# Density of states near the Fermi level, surface energy and work function for a set of films with (001) faces

All density of states near the Fermi level, surface energy and work function values in the following table come from PBE calculations in VASP 6.6.1. The table covers 12 films with (001) faces.

```
crystal      crystal structure    film  DOS within 0.2 eV of the Fermi level (states/eV per atom)  surface energy (J/m²)  work function (eV)
WO2(001)              P4_2/mnm   5.4 Å                                                        0.2                  1.240                 3.8
Cu(001)                    fcc  21.7 Å                                                        0.3                  1.433                 4.5
Cu5Au(001)                P2/m  12.8 Å                                                        0.3                  1.394                 4.7
AlCu(001)                 C2/m  21.6 Å                                                        0.3                  1.013                 4.4
Al2Cu(001)                C2/m   9.0 Å                                                        0.4                  0.707                 4.1
NiB(001)                  Cmcm   7.5 Å                                                        0.4                  2.514                 5.1
Al3Ag2(001)               C2/m   5.0 Å                                                        0.4                  0.880                 4.2
NiCu6(001)                C2/m   7.6 Å                                                        0.5                  1.580                 4.5
ZrTe(001)                 Pnma  14.1 Å                                                        0.8                  1.034                 3.8
Ir(001)                    fcc   5.8 Å                                                        1.2                  2.801                 5.4
IrRu(001)                 Pmmn   9.5 Å                                                        1.4                  3.503                 4.8
Ni(001)                    fcc  19.3 Å                                                        1.7                  2.216                 4.9
```

On the whole, work function rises with surface energy in this table, though not in every case. Compare WO2(001) with Al3Ag2(001): with surface energy values of 1.240 J/m² and 0.880 J/m², the surface energy of WO2(001) is higher. Its work function, however, is smaller, at 3.8 eV against 4.2 eV. The same happens with IrRu(001) and NiB(001). Although the surface energy of IrRu(001) is higher than that of NiB(001) (3.503 J/m² and 2.514 J/m²), the work function of IrRu(001) is smaller: 4.8 eV compared with 5.1 eV.